### Volume per atom, bulk modulus and density of crystals that contain arsenic

For 15 crystals that contain arsenic, the volume per atom, bulk modulus and density were calculated with PET-OMat-S in UPET and are given in the table.

| crystal | structure | volume per atom (Å³) | bulk modulus (GPa) | density (g/cm³) |
|---|---|---|---|---|
| Mg6SbAs3 | R-3m | 25.25 | 44.89 | 3.237 |
| Al6As5P | Cm | 23.07 | 69.88 | 3.403 |
| B7Sb2As2P3 | R3m | 14.25 | 127.33 | 4.679 |
| Al2InAsN2 | I-4m2 | 15.99 | 109.93 | 4.704 |
| In3AsP2 | Pm | 27.48 | 53.93 | 4.848 |
| Ga4In2Sb3As3 | P3m1 | 28.89 | 46.62 | 5.262 |
| ZnCdAs4 | F222 | 24.45 | 37.08 | 5.404 |
| GaAs | rock salt | 19.55 | 59.99 | 6.143 |
| In8As3N5 | Pm | 20.28 | 80.06 | 6.211 |
| CoAsP | P2_1 | 14.42 | 148.22 | 6.328 |
| CrFeBAs | Pmn2_1 | 11.28 | 154.53 | 7.122 |
| GaNi2As | Pmc2_1 | 13.78 | 125.15 | 7.896 |
| CsHg4As3 | P4/mmm | 29.49 | 21.62 | 8.164 |
| TaNbSbAs | Pc | 19.70 | 146.14 | 9.917 |
| CuAuAs | P4/nmm | 17.24 | 100.82 | 10.770 |

Where the volume per atom is larger, the bulk modulus is usually lower. TaNbSbAs does not follow this tendency. Compared with Al2InAsN2, it has the larger volume per atom (19.70 Å³ against 15.99 Å³), but the higher bulk modulus (146.14 GPa against 109.93 GPa).

A further exception is found for In3AsP2 and ZnCdAs4: the volume per atom of In3AsP2 is larger (27.48 Å³ against 24.45 Å³), yet its bulk modulus is higher than that of ZnCdAs4 (53.93 GPa against 37.08 GPa). GaAs and TaNbSbAs have nearly the same volume per atom (19.55 Å³ and 19.70 Å³), but their bulk modulus differs clearly (59.99 GPa and 146.14 GPa). The highest bulk modulus in the table is found for CrFeBAs (154.53 GPa), the lowest for CsHg4As3 (21.62 GPa).